For 7 films that contain nickel, the mean nearest-neighbour distance and work function were calculated with PBEsol using SIESTA. The results are given in the table.

<table>
<tr><th>crystal</th><th>crystal structure</th><th>film</th><th>mean nearest-neighbour distance (Å)</th><th>work function (eV)</th></tr>
<tr><td>Zr2HfNi3(010)</td><td>–</td><td>15 Å, Hf at the surface</td><td>2.604</td><td>3.47</td></tr>
<tr><td>Al2GaNi3(11-20)</td><td>–</td><td>8 Å, Ga at the surface</td><td>2.443</td><td>4.33</td></tr>
<tr><td>Al2GaNi3Cu3(110)</td><td>–</td><td>12 Å, Ga at the surface</td><td>2.424</td><td>4.72</td></tr>
<tr><td>HfGaNi2As(100)</td><td>I4mm</td><td>5.7 Å</td><td>2.382</td><td>4.21</td></tr>
<tr><td>NiPdGe2(100)</td><td>Pmn2_1</td><td>5.3 Å</td><td>2.372</td><td>4.33</td></tr>
<tr><td>HfTiNi2Si4(001)</td><td>–</td><td>10 Å, Hf at the surface</td><td>2.354</td><td>3.03</td></tr>
<tr><td>CoNiAs2(11-20)</td><td>–</td><td>7 Å, Co at the surface</td><td>2.306</td><td>4.90</td></tr>
</table>

The mean nearest-neighbour distance ranges from 2.306 Å for CoNiAs2(11-20) to 2.604 Å for Zr2HfNi3(010). Within this table, the work function cannot be inferred from the mean nearest-neighbour distance. The two show no clear trend.